The outward shift of the neighbours, maximum shift of a host atom and defect formation energy of 16 point defects in crystals that contain aluminium were obtained from MACE-MPA-0 calculations run in MACE 0.3.16, and the results are tabulated here.

| crystal | crystal structure | defect | mean outward shift of neighbours (Å) | max. shift of a host atom (Å) | defect formation energy (eV) |
|---|---|---|---|---|---|
| Al4Bi2O9 | Pbam | Al vacancy (6-fold site), cell of 29 atoms | 0.3 | 0.746 | 11.3 |
| ScAlCu2O4 | P-3m1 | O vacancy (next to 3 Al and 1 Cu), cell of 31 atoms | 0.0 | 0.404 | 5.5 |
| V2AlC | P6_3/mmc | C-on-Al antisite, cell of 32 atoms | -0.1 | 0.164 | 3.9 |
| GaAlN2 | P3m1 | N vacancy (next to 4 Ga), cell of 31 atoms | -0.1 | 0.103 | 3.4 |
| Al3SbAs2 | P3m1 | Al vacancy (next to 4 As), cell of 23 atoms | -0.2 | 0.180 | 3.1 |
| Al4Co3Ir | P4/mmm | Ir vacancy, cell of 31 atoms | -0.1 | 0.097 | 2.0 |
| Al3NiPd | P3m1 | Al-on-Pd antisite, cell of 30 atoms | 0.0 | 0.140 | 1.9 |
| AlGa2As3 | Imm2 | As-on-Ga antisite, cell of 30 atoms | 0.1 | 0.062 | 1.6 |
| Al3GaSb4 | Cm | Sb-on-Al antisite (site 3 of 3), cell of 32 atoms | 0.2 | 0.208 | 1.1 |
| Al3CuPt | P3m1 | Al-on-Cu antisite, cell of 30 atoms | 0.1 | 0.139 | 1.1 |
| MnAl4Cu | I422 | Mn-on-Al antisite, cell of 24 atoms | 0.0 | 0.099 | 0.8 |
| BaAl4 | Immm | Al vacancy (5-fold site), −3% biaxial strain in the (100) plane, cell of 24 atoms | -0.3 | 0.342 | 0.8 |
| AlAg | Pmmn | Ag vacancy, −1.2% biaxial strain in the (010) plane, cell of 31 atoms | -0.1 | 0.093 | 0.7 |
| Al3In2Sb5 | R3m | In-on-Al antisite (site 1 of 3), cell of 30 atoms | 0.1 | 0.156 | 0.1 |
| Al2PN | R-3m | Al vacancy, cell of 27 atoms | 0.0 | 0.533 | -0.8 |
| Mo2AlN | P6_3/mmc | Al-on-Mo antisite, cell of 32 atoms | 0.0 | 0.153 | -1.0 |

The largest maximum shift of a host atom in the table, 0.746 Å, was found for the Al vacancy in Al4Bi2O9. The smallest, 0.062 Å, was found for the As-on-Ga antisite in AlGa2As3. Sorting the crystals by maximum shift of a host atom did not bring the defect formation energies into any clear order. Energies of the defects, all neutral, were given for atoms exchanged with the pure elements.